**Young's modulus and volume per atom of crystals that contain tin**

Below are Young's modulus and volume per atom of 8 crystals that contain tin. None of the values is measured. They were computed in SIESTA 5.4.2 with PBEsol.

```
crystal            structure  Young's modulus (GPa)  volume per atom (Å³)
CaSn3Se4               Pm-3m                     76                26.754
LuAuSn          half-Heusler                    122                23.539
HfTiSn2S8               C2/m                     66                21.963
ZnCdSn2O4             P4/mmm                    114                13.943
SrSn2PbO6             P4/mmm                    225                13.764
GeSnO3      cubic perovskite                    191                13.191
MgZnCdSnO4              Pmmm                    156                12.476
SnO2                fluorite                    167                11.273
```

For Young's modulus, SrSn2PbO6 leads with 225 GPa. HfTiSn2S8 comes last with 66 GPa. The trend is negative. A larger volume per atom usually comes with a lower Young's modulus. The trend fails for SrSn2PbO6 and MgZnCdSnO4. By volume per atom, SrSn2PbO6 is ahead: 13.764 Å³ against 12.476 Å³. By Young's modulus, the result is higher for SrSn2PbO6: 225 GPa against 156 GPa. ZnCdSn2O4 and SrSn2PbO6 match closely in volume per atom (13.943 Å³, 13.764 Å³). They part clearly in Young's modulus (114 GPa, 225 GPa).